The table lists the volume per atom, density and band gap of 12 crystals of space group Pa-3, calculated with LAK in VASP 6.6.1. The mean atomic mass requires no calculation of the crystal. It follows from the formula alone.

```
crystal  volume per atom (Å³)  density (g/cm³)  band gap (eV)  mean atomic mass (u)
WSb2                     25.9            9.121          0.000                   142
TlHO2                    10.9            9.004          0.000                    59
PbO2                     13.4            9.882          0.000                    80
OsTe2                    23.1           10.672          0.281                   148
PtAs2                    18.8           10.176          0.299                   115
OsSe2                    18.4           10.478          0.350                   116
OsS2                     15.4            9.157          0.591                    85
PtN2                      9.7           12.765          1.438                    74
GeO2                      8.8            6.596          2.035                    35
ScHO2                     9.0            3.592          4.666                    19
MgO2                      9.5            3.297          4.753                    19
LuHO2                    10.3            8.342          5.345                    52
```

A higher mean atomic mass is, for the most part, accompanied by a larger volume per atom. GeO2 and MgO2 go against this tendency: GeO2 has the higher mean atomic mass of the two (35 u against 19 u), yet its volume per atom, 8.8 Å³, is smaller than that of MgO2, 9.5 Å³. Of the crystals in the table, WSb2 has the largest volume per atom, 25.9 Å³, and GeO2 the smallest volume per atom, 8.8 Å³.